Copper vacancies in crystals that contain tin: outward shift of the neighbours and density of states near the Fermi level

The table lists 11 copper vacancies in crystals that contain tin with their outward shift of the neighbours and density of states near the Fermi level. All values were calculated with PBEsol in the unnamed plane-wave code.

| crystal | crystal structure | defect | mean outward shift of neighbours (Å) | DOS within 0.4 eV of the Fermi level (states/eV per atom) |
|---|---|---|---|---|
| Cu5AgSn2 | Pmm2 | Cu vacancy (site 3 of 3), cell of 31 atoms | -0.02 | 0.281 |
| Cu2AuPd6Sn3 | Pmmm | Cu vacancy, cell of 23 atoms | -0.01 | 0.394 |
| AlCu6Sn | Pmm2 | Cu vacancy (site 1 of 4), cell of 31 atoms | 0.00 | 0.304 |
| CuPd2Sn | P4/mmm | Cu vacancy, cell of 31 atoms | -0.01 | 0.371 |
| GaCu6Sn | P-6m2 | Cu vacancy (site 2 of 2), cell of 23 atoms | -0.02 | 0.323 |
| Cu6SnO8 | Fm-3m | Cu vacancy, cell of 29 atoms | 0.18 | 0.428 |
| In3Cu8Sn | R3m | Cu vacancy (site 1 of 4), cell of 35 atoms | -0.04 | 0.257 |
| Cu3Sn | P6_3/mmc | Cu vacancy, cell of 23 atoms | -0.02 | 0.285 |
| Cu6GeSn | Pmm2 | Cu vacancy (site 4 of 4), cell of 31 atoms | -0.02 | 0.282 |
| CuSn | NiAs type | Cu vacancy, cell of 31 atoms | -0.07 | 0.315 |
| Ni2CuAg3Sn2 | Amm2 | Cu vacancy, cell of 31 atoms | 0.02 | 0.507 |

The largest outward shift of the neighbours belongs to the Cu vacancy in Cu6SnO8, with 0.18 Å. The smallest outward shift of the neighbours belongs to the Cu vacancy in CuSn, with -0.07 Å. Crystals with a higher density of states near the Fermi level tend to have a larger outward shift of the neighbours as well. The rule is not strict. The Cu vacancy in CuSn and the Cu vacancy in Cu5AgSn2 break the pattern. With 0.315 states/eV per atom against 0.281 states/eV per atom, the Cu vacancy in CuSn has the higher density of states near the Fermi level. Its outward shift of the neighbours of -0.07 Å is smaller than the -0.02 Å of the Cu vacancy in Cu5AgSn2.